### Minimum direct gaps across crystals of space group P3m1

We calculate the minimum direct gaps of 11 crystals of space group P3m1 with HSE06, running the unnamed code, and collect the results in this table. The crystal structures come from an earlier relaxation with PBE. The mean atomic mass column needs only the formula of each crystal, not a calculation.

```json
[
  {"crystal": "ScAl2InN4", "mean atomic mass (u)": 33.7, "minimum direct gap (eV)": 2.679},
  {"crystal": "Al2GaInN4", "mean atomic mass (u)": 36.8, "minimum direct gap (eV)": 2.311},
  {"crystal": "AlGaIn2P4", "mean atomic mass (u)": 56.3, "minimum direct gap (eV)": 1.474},
  {"crystal": "AlGaIn2N4", "mean atomic mass (u)": 47.8, "minimum direct gap (eV)": 1.445},
  {"crystal": "ZnBe3Hg2Te6", "mean atomic mass (u)": 104.9, "minimum direct gap (eV)": 1.365},
  {"crystal": "Zn3TeS2", "mean atomic mass (u)": 64.6, "minimum direct gap (eV)": 1.168},
  {"crystal": "Al3In2BN6", "mean atomic mass (u)": 33.8, "minimum direct gap (eV)": 1.087},
  {"crystal": "Al2SbAs", "mean atomic mass (u)": 62.7, "minimum direct gap (eV)": 0.911},
  {"crystal": "ZnHg2Pb3Te6", "mean atomic mass (u)": 154.5, "minimum direct gap (eV)": 0.826},
  {"crystal": "GeSn2Te2Se", "mean atomic mass (u)": 107.4, "minimum direct gap (eV)": 0.615},
  {"crystal": "AlGaIn2As4", "mean atomic mass (u)": 78.3, "minimum direct gap (eV)": 0.510}
]
```

The minimum direct gap ranges from 0.510 eV for AlGaIn2As4 to 2.679 eV for ScAl2InN4. As a rule, though not without exceptions, the mean atomic mass is lower where the minimum direct gap is larger. Compare AlGaIn2P4 with Al3In2BN6: AlGaIn2P4 has a larger minimum direct gap (1.474 eV against 1.087 eV), and still its mean atomic mass is higher (56.3 u against 33.8 u). Averaged over the 4 crystals that contain nitrogen, the minimum direct gap comes to 1.881 eV. The other crystals give a mean of 0.981 eV. The series AlGaIn2N4 1.445 eV, AlGaIn2P4 1.474 eV, AlGaIn2As4 0.510 eV, in which one element descends its group, shows no consistent rise or fall in the minimum direct gap.